# Maximum atomic spin moment and maximum atomic orbital moment for a set of crystals that contain oxygen

The following 11 crystals that contain oxygen were calculated with PBEsol+SOC in VASP, and the table gives their maximum atomic spin moment and maximum atomic orbital moment. Structures were taken from a prior relaxation with PBEsol. Mean atomic masses in the table are derived from the formulae, not from the calculations.

```
crystal            structure  max. spin moment of an atom (μB)  mean atomic mass (u)  max. orbital moment of an atom (μB)
Nd2MnO4               I4/mmm                             3.003                    58                                2.273
Nd2CuO4               I4/mmm                             2.669                    59                                2.167
SmCuO3      cubic perovskite                             5.066                    52                                1.764
SrEuTi2O6              I-42m                             6.386                    43                                0.555
Ca2Eu2As2O            I4/mmm                             6.563                    79                                0.278
SrCrO2                P4/mmm                             2.641                    43                                0.042
Gd2BiO2               I4/mmm                             6.723                   111                                0.042
SrMnWO6                 P312                             2.700                    47                                0.023
TaFePb2O6               I4/m                             3.984                    75                                0.021
VO2                   rutile                             1.012                    28                                0.021
GdBi2ClO4             P4/mmm                             6.733                    84                                0.016
```

In this table the maximum atomic orbital moment is largest for Nd2MnO4 and smallest for GdBi2ClO4, with values of 2.273 μB and 0.016 μB. In these data the maximum atomic spin moment is not a useful indicator of the maximum atomic orbital moment. The maximum atomic spin moment of Nd2CuO4 (2.669 μB) is close to that of SrCrO2 (2.641 μB), while their maximum atomic orbital moments differ markedly: 2.167 μB against 0.042 μB.